The table below gives the elastic constant C11, elastic constant C13 and static permittivity of 13 crystals of space group R-3m, calculated with PBE in VASP 6.6.1. Unlike the other values, the mean atomic mass is fixed by the formula and was not calculated.

```
crystal	C11 (GPa)	mean atomic mass (u)	C13 (GPa)	static relative permittivity
AlAuO2	291.8	64	91.9	13
ScGaN2	396.3	36	89.9	53
ScAl2InN4	414.6	34	82.7	32
InAlN2	380.7	42	81.4	32
YInN2	301.9	58	81.0	41
Si5GeN8	630.2	23	80.1	14
AlAgO2	280.6	42	60.5	11
B6Sb	375.9	27	49.0	9
RbLi6BiO6	143.3	31	36.1	10
NaInF4	105.1	36	35.9	10
LiAlO2	395.9	16	27.5	12
RbLaCl4	37.5	61	13.9	10
Cs2BrCl	18.4	95	8.9	6
```

The elastic constants C11 and static permittivities broadly rise together: crystals with a higher elastic constant C11 mostly show a higher static permittivity. The tendency does not hold for Si5GeN8 and YInN2. Here the crystal with the higher elastic constant C11, Si5GeN8 (630.2 GPa against 301.9 GPa), has the lower static permittivity (14 against 41).